The table lists the volume per atom and density of 16 crystals of space group P4/mmm, as calculated with PBEsol in VASP.

\begin{tabular}{lrr}
\hline
crystal & volume per atom (Å³) & density (g/cm³) \\
\hline
TaRu & 15.5 & 15.12 \\
MoSnO5 & 9.2 & 7.57 \\
Al3Au & 16.2 & 7.12 \\
Tl2GeSe4 & 27.0 & 7.00 \\
LaTlS2 & 25.8 & 6.57 \\
ZrTiN2 & 10.7 & 6.48 \\
LaYF6 & 11.2 & 6.36 \\
ZrTi & 19.5 & 5.93 \\
Y2AsN & 19.4 & 5.72 \\
NaScTe2 & 26.5 & 5.07 \\
LaYH6 & 9.7 & 5.03 \\
GaAl3N4 & 8.6 & 5.01 \\
MgTiF4 & 10.5 & 3.90 \\
K2Pd & 35.8 & 2.86 \\
NaB & 12.8 & 2.19 \\
MgBH5 & 5.8 & 1.64 \\
\hline
\end{tabular}

No clear relation between the density and the volume per atom is seen in this table. Mean atomic mass in u, divided by volume per atom in Å³ and multiplied by 1.6605, gives the density in g/cm³.